Calculations with rMS-RPBEl in VASP supplied the formation energy and volume per atom shown here for 9 crystals that contain silicon. Only the formula is needed for the mean atomic mass, so it is not a result of the calculations.

| crystal | formation energy (eV/atom) | mean atomic mass (u) | volume per atom (Å³) |
|---|---|---|---|
| LiCoIrSi (F-43m) | -0.5324 | 72 | 11.117 |
| LiIr2Si (Heusler) | -0.6528 | 105 | 11.986 |
| FeRuSi4 (P4/mmm) | -0.3482 | 45 | 13.349 |
| Ba2SiO4 (I4/mmm) | -2.5334 | 52 | 14.446 |
| Pt4Si5Ge3 (P-43m) | -0.4012 | 95 | 16.722 |
| Pt4Si3Ge5 (P-43m) | -0.3872 | 102 | 17.353 |
| Pt2SiGe3 (Pn-3m) | -0.3878 | 106 | 17.570 |
| SiSnAs2 (I-42d) | 0.1207 | 74 | 24.124 |
| SiSn3 (I-42d) | 0.1938 | 96 | 24.473 |

Values of volume per atom range from 11.117 Å³ for LiCoIrSi up to 24.473 Å³ for SiSn3. Crystals with a higher formation energy mostly have a larger volume per atom as well, though not without exceptions. LiCoIrSi and Ba2SiO4 run against this tendency: LiCoIrSi has the higher formation energy of the two (-0.5324 eV/atom against -2.5334 eV/atom), yet its volume per atom is smaller (11.117 Å³ against 14.446 Å³). Also against the trend: FeRuSi4 has a higher formation energy than Pt4Si5Ge3 (-0.3482 eV/atom vs. -0.4012 eV/atom) but a smaller volume per atom (13.349 Å³ vs. 16.722 Å³).